For this table I ran VASP 6.6.1 with PBEsol on 8 sheets that contain tellurium and took their in-plane Young's modulus and band gap from the output.

| crystal | in-plane Young's modulus (N/m) | band gap (eV) |
|---|---|---|
| ReTeSe | 117.3 | 0.00 |
| PbSb2Te4 | 74.9 | 0.72 |
| PbBi2Te4 | 67.5 | 0.98 |
| Al6Te3Se2S | 63.7 | 1.30 |
| BaBi2Te4 | 58.3 | 1.12 |
| ScTeI | 36.0 | 1.22 |
| GaCuTeSe | 30.1 | 0.00 |
| GaAuTeSe | 13.5 | 0.00 |

I can't find any clear relation between in-plane Young's modulus and band gap in this table.